## Crystals of space group R-3m: elastic constant C11, basal-plane lattice thermal conductivity at 300 K and Young's modulus

Calculations with PET-MAD-S 1.6 in UPET gave the elastic constant C11, basal-plane lattice thermal conductivity at 300 K and Young's modulus of 13 crystals of space group R-3m, which are collected in the table.

| crystal | C11 (GPa) | basal-plane lattice thermal conductivity at 300 K (W/(m K)) | Young's modulus (GPa) |
|---|---|---|---|
| KLaTe2 | 49.80 | 2.88 | 39.01 |
| Sr2AsBr | 64.04 | 1.63 | 48.66 |
| MgCdSe2 | 114.74 | 1.99 | 91.35 |
| InCuO2 | 177.21 | 15.50 | 100.35 |
| SiGe | 149.11 | 64.75 | 118.27 |
| ZnGeN2 | 444.27 | 6.54 | 265.73 |
| ZnSiN2 | 541.49 | 13.53 | 301.79 |
| Sc4GaN5 | 427.46 | 11.06 | 338.76 |
| HfGe5N8 | 463.33 | 9.93 | 371.44 |
| MgGeN2 | 470.91 | 22.28 | 373.02 |
| Sc3AlN4 | 438.01 | 20.00 | 389.37 |
| Al4GaN5 | 555.68 | 19.60 | 450.25 |
| Si3Ge3N8 | 614.37 | 43.30 | 515.09 |

As a tendency, the crystals whose Young's modulus is higher also show a higher basal-plane lattice thermal conductivity at 300 K. One departure from this concerns HfGe5N8 and SiGe. Although the Young's modulus of HfGe5N8 is higher, at 371.44 GPa against 118.27 GPa, its basal-plane lattice thermal conductivity at 300 K is lower, at 9.93 W/(m K) against 64.75 W/(m K). Of all entries, SiGe has the highest basal-plane lattice thermal conductivity at 300 K (64.75 W/(m K)) and Sr2AsBr the lowest (1.63 W/(m K)).